Calculated values: band gap and density of crystals of space group Amm2 that contain oxygen

Calculation setup: PBE, code CP2K 2026.2. The table gives band gap and density for 10 crystals of space group Amm2 that contain oxygen.

```
crystal	band gap (eV)	density (g/cm³)
MgTa2O6	3.9	5.1
BaCaHf2O6	3.8	7.4
KLaHf2O6	3.5	7.5
BaCaZr2O6	3.3	5.1
KLaZr2O6	3.2	5.2
BaCaTi2O6	2.3	4.8
Ta3VO10	1.9	5.4
Cs2AgAuO2	1.6	5.2
Sr2ZrPbO6	0.6	6.1
NbW2O8	0.0	7.5
```

Band gap and density show no clear relation in this table.